Calculated outward shift of the neighbours, maximum shift of a host atom and gap between filled and empty levels of point defects in crystals that contain sulfur

Each row is one of 7 point defects in crystals that contain sulfur. The columns give the outward shift of the neighbours, maximum shift of a host atom and gap between filled and empty levels. These were calculated in the unnamed plane-wave code with r2SCAN+D4.

```
crystal	crystal structure	defect	mean outward shift of neighbours (Å)	max. shift of a host atom (Å)	gap between filled and empty levels (eV)
Ga3In2P3S3	Pmm2	P vacancy (next to 4 Ga), cell of 32 atoms	-0.2	0.6	0.000
KBiS2	R-3m	Bi vacancy, cell of 27 atoms	0.2	0.2	0.000
CdSbS2Br	C2/m	Br vacancy, cell of 29 atoms	0.3	0.3	0.000
Cu2AgAsS4	I-42m	S-on-As antisite, cell of 40 atoms	0.0	0.1	0.064
In4TeSe2S	P3m1	Se-on-Te antisite (site 2 of 2), cell of 48 atoms	-0.1	0.1	0.594
Ga8Se5S3	P3m1	Se-on-S antisite (site 1 of 3), cell of 48 atoms	0.1	0.1	1.562
MgCd5S6	P3m1	Cd-on-Mg antisite, cell of 48 atoms	0.1	0.1	1.834
```

The gap between filled and empty levels and the maximum shift of a host atom tend to move in opposite directions. A larger gap between filled and empty levels mostly goes with a smaller maximum shift of a host atom.